### Computed values for crystals of space group C2/m that contain chlorine: band gaps

Calculations with r2SCAN+D3(BJ) in VASP give the band gaps of the 11 crystals of space group C2/m that contain chlorine listed in the table below. The geometry of each crystal comes from an earlier relaxation with PBE+D3(BJ), which is a different method from the one used here. One column stands apart: the mean atomic mass is fixed by the formula and is not a result of the calculations.

\begin{tabular}{lrr}
\hline
crystal & band gap (eV) & mean atomic mass (u) \\
\hline
AlCl3 & 5.8 & 33.33 \\
MgCdCl4 & 4.6 & 46.42 \\
ZnCd2Cl6 & 4.2 & 55.88 \\
Mg2ZnCl6 & 5.4 & 36.30 \\
LiGaCl4 & 3.8 & 36.41 \\
CuBiCl4 & 0.9 & 69.05 \\
AgSbCl4 & 1.9 & 61.91 \\
CdHgCl4 & 2.8 & 75.80 \\
LiBiCl4 & 3.2 & 59.62 \\
ZnCdCl4 & 4.3 & 53.27 \\
AgBiCl4 & 2.0 & 76.44 \\
\hline
\end{tabular}

The band gap tends to run against the mean atomic mass. Crystals whose mean atomic mass is higher mostly show a smaller band gap, though not in every case. CdHgCl4 is an exception: its mean atomic mass is higher than that of AgSbCl4 (75.80 u against 61.91 u), yet its band gap is larger, 2.8 eV against 1.9 eV.